The table holds 10 crystals that contain bismuth. It lists their minimum direct gaps. VASP was used to compute these with LDA. The crystal structures were relaxed beforehand with PBE. The mean atomic mass does not come from the calculations. The formula fixes it.

```
crystal     structure  mean atomic mass (u)  minimum direct gap (eV)
GaInBi2O6       P-6m2                  69.8                      1.8
Al3BiO6            Cm                  38.6                      1.6
Ca2TaBiO6        I4/m                  56.6                      2.4
LiZr2BiO6      P4/mmm                  49.4                      2.3
Al4Bi2O9         Pbam                  44.7                      2.7
Ta2NbBiO10       Amm2                  58.8                      1.1
ScBiO3            R32                  60.4                      2.2
LaBiO3            R3c                  79.2                      3.2
Li3Bi2PS6       P-3m1                  55.2                      0.5
Na3Bi2PS6       P-3m1                  59.2                      0.6
```

LaBiO3 has the largest minimum direct gap in the table, at 3.2 eV. Li3Bi2PS6 has the smallest, at 0.5 eV. In this table, the mean atomic mass and the minimum direct gap show no clear relation.